**Crystals that contain oxygen and their band gaps**

For 13 crystals that contain oxygen, we calculated the band gaps with PBE as implemented in PySCF. All structures were first relaxed with PBEsol, a method other than the one used here. The mean atomic mass in the table is not a result of the calculations. It follows directly from the chemical formula.

```
crystal    structure  band gap (eV)  mean atomic mass (u)
In2O3           R-3c           1.19                  55.5
PbZrO3          Amm2           2.64                  69.3
TiSnPb2O6     P4/mmm           1.70                  67.7
CaCdO2        P4/mmm           0.46                  46.1
ZrTiO4          Cmmm           2.07                  33.8
HfSnO4         P-4m2           1.93                  60.2
Li2TaNbO6       I4mm           1.95                  38.4
Ti2GeSnO8       Immm           1.47                  34.6
HfO2        P4_2/nmc           4.74                  70.2
WMo2TeO12         P4           0.57                  43.5
SrFeCO2       P4/mmm           0.00                  37.5
Ba2ZrTaO6      Fm-3m           0.00                  64.3
Ge2N2O        Cmc2_1           2.92                  37.9
```

We find no clear link between the band gap and the mean atomic mass in this set. HfSnO4 and Li2TaNbO6 match closely in band gap (1.93 eV, 1.95 eV) but not in mean atomic mass (60.2 u, 38.4 u).